# Computed mean nearest-neighbour distance and formation energy in crystals of four elements

The table below lists the mean nearest-neighbour distance and formation energy of 12 crystals of four elements, which I calculated with SevenNet-l3i5 in SevenNet. The mean atomic mass was not a result of the calculations but followed from the formula.

| crystal | mean atomic mass (u) | mean nearest-neighbour distance (Å) | formation energy (eV/atom) |
|---|---|---|---|
| Li4GeS3O (Cmc2_1) | 23.62 | 2.082 | -1.220 |
| Mg2ZnCdO4 (C2/m) | 36.30 | 2.143 | -1.887 |
| BaCaTi2O6 (Amm2) | 36.91 | 2.031 | -3.091 |
| YGa4InN6 (Cm) | 47.22 | 2.011 | -0.556 |
| AlGaIn2N4 (R3m) | 47.80 | 2.008 | -0.356 |
| Zn3CdSO3 (Pm) | 48.58 | 2.064 | -1.100 |
| BaRu2PbO6 (I-42m) | 64.27 | 2.155 | -1.313 |
| Ba2SrHf3O9 (P4/mmm) | 69.45 | 2.256 | -3.377 |
| ZrHfCN (P3m1) | 73.93 | 2.312 | -1.260 |
| Sc2GaInSe6 (R3) | 74.83 | 2.588 | -1.025 |
| ZrHfPb2O6 (Pmm2) | 78.01 | 2.150 | -2.494 |
| AlInCdTe4 (I-4) | 109.23 | 2.718 | -0.440 |

In terms of mean nearest-neighbour distance, AlInCdTe4 was at the top with 2.718 Å and AlGaIn2N4 at the bottom with 2.008 Å. There was a general tendency for a higher mean atomic mass to go with a larger mean nearest-neighbour distance. This did not hold for AlGaIn2N4 compared with Li4GeS3O. With a higher mean atomic mass of 47.80 u against 23.62 u, AlGaIn2N4 still had a smaller mean nearest-neighbour distance, 2.008 Å against 2.082 Å.